Elastic constant C12, elastic constant C44 and estimated Vickers hardness for a set of crystals of space group I-4m2

For 9 crystals of space group I-4m2, the elastic constant C12, elastic constant C44 and estimated Vickers hardness were calculated with PET-OMat-S, using UPET, and are given below. The mean atomic mass was obtained from the formula of each crystal, not from the calculations.

| crystal | C12 (GPa) | C44 (GPa) | estimated Vickers hardness (GPa) | mean atomic mass (u) |
|---|---|---|---|---|
| Al3AsP2 | 30.47 | 56.3 | 7 | 36.30 |
| Al3As2N | 41.88 | 69.2 | 8 | 40.80 |
| Al3As2P | 27.74 | 53.5 | 6 | 43.63 |
| Al2Ga2InP5 | 28.70 | 56.0 | 7 | 46.31 |
| In2BP3 | 38.14 | 45.3 | 6 | 55.56 |
| Ge4C | 40.99 | 66.4 | 8 | 60.51 |
| Ga3As2P | 21.14 | 51.0 | 6 | 65.00 |
| In3AsP2 | 21.60 | 38.6 | 4 | 80.22 |
| In3As2P | 20.44 | 36.2 | 4 | 87.55 |

In most cases, a higher estimated Vickers hardness went with a higher elastic constant C44. The elastic constant C44 ranged from 36.2 GPa for In3As2P to 69.2 GPa for Al3As2N.